### Minimum direct gaps of crystals that contain chlorine

The following table gives the minimum direct gaps for 13 crystals that contain chlorine. The values are results of LDA calculations run in GPAW 26.7.0. Structural relaxation had been performed separately, with r2SCAN+rVV10, before the values reported here were computed. Mean atomic masses are also listed. They follow from the formula of each crystal rather than from the calculations.

\begin{tabular}{lrrr}
\hline
crystal & structure & minimum direct gap (eV) & mean atomic mass (u) \\
\hline
IrTe6Cl3 & R-3c & 1.3 & 106 \\
GeICl & Pnma & 2.3 & 78 \\
MoCl6 & Im-3m & 1.4 & 44 \\
PbICl & Pnma & 2.6 & 123 \\
PtIClO8 & R3 & 0.4 & 44 \\
InCl & Cmcm & 1.1 & 75 \\
NaCl & Cmcm & 4.3 & 29 \\
SnICl & Pnma & 2.3 & 94 \\
WCl6 & Im-3m & 1.9 & 57 \\
SiHCl2 & P2\_1/c & 4.4 & 25 \\
TlCl & Cmcm & 2.1 & 120 \\
ReNCl4 & I4 & 1.0 & 57 \\
NbTl3P2Cl2 & Fmm2 & 1.0 & 105 \\
\hline
\end{tabular}

Among the entries, SiHCl2 has the largest minimum direct gap, at 4.4 eV, and PtIClO8 has the smallest minimum direct gap, at 0.4 eV. Comparing the columns for mean atomic mass and minimum direct gap reveals no consistent trend.